### Band gap and ionisation energy of films with (11-20) faces

Here we list band gap and ionisation energy for 9 films with (11-20) faces. The calculations used AM05 and were run in SIESTA 5.4.2. The crystal structures were relaxed with PBE before these calculations.

| crystal | crystal structure | film | band gap (eV) | ionisation energy (eV) |
|---|---|---|---|---|
| CsMgCl3(11-20) | P6_3/mmc | 11.2 Å | 5.030 | 6.553 |
| Ga2InSbAs2(11-20) | P3m1 | 10.7 Å | 0.755 | 4.680 |
| AlGaSbAs(11-20) | R3m | 8.5 Å | 0.961 | 4.766 |
| Cd4SeS3(11-20) | P3m1 | 4.2 Å | 2.581 | 6.109 |
| Al2In3P5(11-20) | R3m | 8.2 Å | 1.468 | 5.338 |
| Al3AsP2(11-20) | P3m1 | 7.9 Å | 1.247 | 5.382 |
| GaSe(11-20) | NiAs type | 7.7 Å | 0.784 | 4.851 |
| In5AsP4(11-20) | R3m | 6.4 Å | 0.700 | 5.017 |
| Si(11-20) | R-3 | 7.1 Å, H-capped | 1.356 | 4.753 |

The table shows a trend. Where the ionisation energy is higher, the band gap is mostly larger. In5AsP4(11-20) is an exception. Its ionisation energy is higher than that of Si(11-20) (5.017 eV against 4.753 eV). Yet its band gap is smaller: 0.700 eV against 1.356 eV. The ionisation energy is highest for CsMgCl3(11-20) and lowest for Ga2InSbAs2(11-20). The values are 6.553 eV and 4.680 eV. For the 3 crystals that contain gallium, the ionisation energy averages 4.766 eV. For the remaining crystals it averages 5.525 eV.